For 19 crystals of space group Pmm2, density and lattice parameter a were calculated with HSE06, using the unnamed code. The results are tabulated below.

| crystal | density (g/cm³) | a (Å) |
|---|---|---|
| Ga2In2Bi3As | 6.824 | 4.493 |
| Ga2In2Sb3As | 5.545 | 4.393 |
| AlGa3Bi3As | 6.590 | 4.365 |
| AlGa3Bi3P | 6.467 | 4.318 |
| Hg4SeS3 | 7.580 | 4.236 |
| AlGa3Sb3P | 4.927 | 4.223 |
| Cd4SeS3 | 4.928 | 4.206 |
| InCuSeS | 5.191 | 4.018 |
| Zn4SeS3 | 4.374 | 3.884 |
| Al2In2P3N | 4.078 | 3.881 |
| ZrHfTi2N4 | 8.298 | 3.046 |
| HfTi2TaN4 | 10.405 | 2.988 |
| HfTa2NbN4 | 13.065 | 2.961 |
| HfTi2MoN4 | 8.850 | 2.945 |
| HfTi2VN4 | 8.169 | 2.939 |
| TiTa2NbN4 | 11.139 | 2.917 |
| NiIrSi2 | 10.297 | 2.907 |
| Ta2NbVN4 | 11.500 | 2.891 |
| TaMoN2 | 12.319 | 2.846 |

Density is highest for HfTa2NbN4, at 13.065 g/cm³, and lowest for Al2In2P3N, at 4.078 g/cm³. Lattice parameter a and density tend to move in opposite directions: where lattice parameter a is larger, density is usually lower. Ga2In2Bi3As and Al2In2P3N go against this tendency. Ga2In2Bi3As has the larger lattice parameter a (4.493 Å against 3.881 Å), yet its density is higher: 6.824 g/cm³ against 4.078 g/cm³. Replacing one element by the next heavier one in its group raises density each time: Zn4SeS3 4.374 g/cm³, Cd4SeS3 4.928 g/cm³, Hg4SeS3 7.580 g/cm³.